Point defects in crystals that contain oxygen: maximum gap near the Fermi level and maximum shift of a host atom

17 point defects in crystals that contain oxygen listed. Their maximum gap near the Fermi level and maximum shift of a host atom were calculated with r2SCAN, run in the unnamed plane-wave code.

```json
[
  {"crystal": "GeO2", "crystal structure": "P4_2/mnm", "defect": "O interstitial, cell of 49 atoms", "max. gap near the Fermi level (eV)": 2.6, "max. shift of a host atom (Å)": 0.587},
  {"crystal": "ThSeO", "crystal structure": "P4/nmm", "defect": "Se vacancy, cell of 23 atoms", "max. gap near the Fermi level (eV)": 1.6, "max. shift of a host atom (Å)": 0.073},
  {"crystal": "La2Ti2O7", "crystal structure": "Fd-3m", "defect": "Ti vacancy, cell of 43 atoms", "max. gap near the Fermi level (eV)": 2.0, "max. shift of a host atom (Å)": 0.323},
  {"crystal": "NbVO5", "crystal structure": "Cm", "defect": "O vacancy (next to 1 Nb and 2 V), cell of 27 atoms", "max. gap near the Fermi level (eV)": 1.6, "max. shift of a host atom (Å)": 2.552},
  {"crystal": "Na7Al3O8", "crystal structure": "P-1", "defect": "Li interstitial, cell of 37 atoms", "max. gap near the Fermi level (eV)": 3.6, "max. shift of a host atom (Å)": 1.438},
  {"crystal": "KLi4NbO5", "crystal structure": "P-1", "defect": "O vacancy (site 3 of 5), cell of 43 atoms", "max. gap near the Fermi level (eV)": 3.0, "max. shift of a host atom (Å)": 0.143},
  {"crystal": "Mg2Zn5O7", "crystal structure": "R3m", "defect": "Zn-on-Mg antisite (site 1 of 2), cell of 42 atoms", "max. gap near the Fermi level (eV)": 1.4, "max. shift of a host atom (Å)": 0.028},
  {"crystal": "ZnH2O2", "crystal structure": "–", "defect": "O vacancy, sheet, cell of 34 atoms", "max. gap near the Fermi level (eV)": 2.9, "max. shift of a host atom (Å)": 1.102},
  {"crystal": "ThO2", "crystal structure": "Pnma", "defect": "O vacancy (3-fold site), cell of 23 atoms", "max. gap near the Fermi level (eV)": 3.0, "max. shift of a host atom (Å)": 0.077},
  {"crystal": "MnSnO3", "crystal structure": "R-3", "defect": "Sn-on-Mn antisite, cell of 40 atoms", "max. gap near the Fermi level (eV)": 1.2, "max. shift of a host atom (Å)": 0.234},
  {"crystal": "Al5HO8", "crystal structure": "P6_3mc", "defect": "O vacancy (site 2 of 4), cell of 27 atoms", "max. gap near the Fermi level (eV)": 3.5, "max. shift of a host atom (Å)": 0.150},
  {"crystal": "AgAuO", "crystal structure": "Cmme", "defect": "O vacancy, cell of 23 atoms", "max. gap near the Fermi level (eV)": 1.1, "max. shift of a host atom (Å)": 0.484},
  {"crystal": "Na6MgO4", "crystal structure": "P6_3mc", "defect": "Na interstitial, cell of 45 atoms", "max. gap near the Fermi level (eV)": 2.7, "max. shift of a host atom (Å)": 0.511},
  {"crystal": "TaAlO4", "crystal structure": "Pbcn", "defect": "O vacancy (next to 2 Al and 1 Ta), cell of 47 atoms", "max. gap near the Fermi level (eV)": 2.6, "max. shift of a host atom (Å)": 0.112},
  {"crystal": "In2O3", "crystal structure": "Pbca", "defect": "O interstitial, cell of 41 atoms", "max. gap near the Fermi level (eV)": 1.3, "max. shift of a host atom (Å)": 0.668},
  {"crystal": "Sc2O3", "crystal structure": "Ia-3", "defect": "O vacancy, cell of 39 atoms", "max. gap near the Fermi level (eV)": 3.2, "max. shift of a host atom (Å)": 0.059},
  {"crystal": "La2O3", "crystal structure": "Ia-3", "defect": "O interstitial, cell of 41 atoms", "max. gap near the Fermi level (eV)": 3.8, "max. shift of a host atom (Å)": 1.214}
]
```

The maximum gap near the Fermi level of the O interstitial in La2O3 is the largest here, 3.8 eV. That of the O vacancy in AgAuO is the smallest, 1.1 eV. No clear link between maximum shift of a host atom and maximum gap near the Fermi level in this table. Of these crystals, 3 contain aluminium. Their maximum gaps near the Fermi level average 3.2 eV, against 2.2 eV for the others.